Table of work function and surface energy: films with (100) faces

The table lists the work function and surface energy of 10 films with (100) faces, calculated with PBEsol in VASP 6.6.1.

```
crystal        crystal structure    film  work function (eV)  surface energy (J/m²)
NbS2(100)                 rutile  15.0 Å                5.50                    0.6
MnCoAs(100)                 Pmm2   8.8 Å                4.28                    1.6
SrCu2Ge2(100)             I4/mmm   4.2 Å                3.60                    1.1
InCuAg2(100)               I-4m2   6.1 Å                4.29                    1.1
CrP2(100)                   C2/m   3.5 Å                4.73                    1.6
Sc2InN3(100)                C2/m   4.8 Å                4.16                    2.4
Al2Ga(100)                  C2/m  14.0 Å                4.18                    0.7
WMoSi4(100)                 C2/m  15.6 Å                4.53                    2.7
AgSi4(100)                  Fmmm   9.8 Å                4.55                    0.4
AlNi(100)                   C2/m  10.7 Å                4.54                    2.1
```

These data show no clear trend of surface energy with work function. AgSi4(100) and AlNi(100) almost match in work function (4.55 eV against 4.54 eV). Their surface energies, 0.4 J/m² and 2.1 J/m², do not. WMoSi4(100) has the highest surface energy in the table, 2.7 J/m², and AgSi4(100) the lowest, 0.4 J/m².